## Computed maximum zone-centre phonon frequency without LO shift and basal-plane phonon-limited resistivity at 300 K for crystals of space group P4/mmm

We calculated the maximum zone-centre phonon frequency without LO shift and basal-plane phonon-limited resistivity at 300 K of 7 crystals of space group P4/mmm using r2SCAN as implemented in the unnamed plane-wave code, and the results are collected in the following table.

| crystal | max. phonon at Γ, no LO shift (cm⁻¹) | basal-plane phonon-limited resistivity at 300 K (μΩ cm) |
|---|---|---|
| InAg2Au | 144.06 | 6 |
| InAuPd2 | 178.17 | 12 |
| CuW | 245.69 | 13 |
| HfRu2Ge | 237.05 | 23 |
| Ti2CuAg | 227.47 | 28 |
| TiTaRu2 | 251.87 | 37 |
| ZrVSi2 | 444.39 | 113 |

The maximum zone-centre phonon frequency without LO shift ranges from 144.06 cm⁻¹ for InAg2Au to 444.39 cm⁻¹ for ZrVSi2. In general, a higher maximum zone-centre phonon frequency without LO shift goes along with a higher basal-plane phonon-limited resistivity at 300 K in this set. Not all pairs follow the trend. For CuW, the maximum zone-centre phonon frequency without LO shift is higher than for Ti2CuAg (245.69 cm⁻¹ against 227.47 cm⁻¹), while the basal-plane phonon-limited resistivity at 300 K of CuW (13 μΩ cm) is lower than that of Ti2CuAg (28 μΩ cm).